**Band gaps across crystals that contain tin**

For 14 crystals that contain tin, the band gaps were calculated with G0W0@HSE06 using VASP, and the results are collected below. The structures used here come from an earlier relaxation with r2SCAN. The column for the mean atomic mass is taken from the formula rather than from the calculations.

```
crystal	band gap (eV)	mean atomic mass (u)
ZnSnO3 (R-3)	3.9	46
MgSn2O3 (P3m1)	2.5	52
ZrSnS4 (I-4)	3.1	56
MgAg2SnS4 (Ama2)	1.6	61
ZnAg2SnS4 (Ama2)	1.2	66
CdAg2SnS4 (Ama2)	1.2	72
SiSn (P6_3mc)	1.0	73
MgSnPbS3 (P3m1)	0.6	74
Zn2Sn2As3P (C2)	1.1	78
HfSnPb2O6 (P4/mmm)	3.5	81
ZnAg2SnSe3S (Cm)	1.0	84
MgSnPbSe3 (P3m1)	0.6	98
Sn2PbTe3 (P-3m1)	0.6	138
SnPb3Te4 (C2/m)	0.8	156
```

The mean atomic mass mostly falls as the band gap rises. It does not hold for HfSnPb2O6 and ZnAg2SnS4. Here the crystal with the larger band gap, HfSnPb2O6 (3.5 eV against 1.2 eV), is also the one whose mean atomic mass is higher (81 u against 66 u). On average, the band gap comes to 3.3 eV for the 3 crystals that contain oxygen and to 1.2 eV for the remaining ones.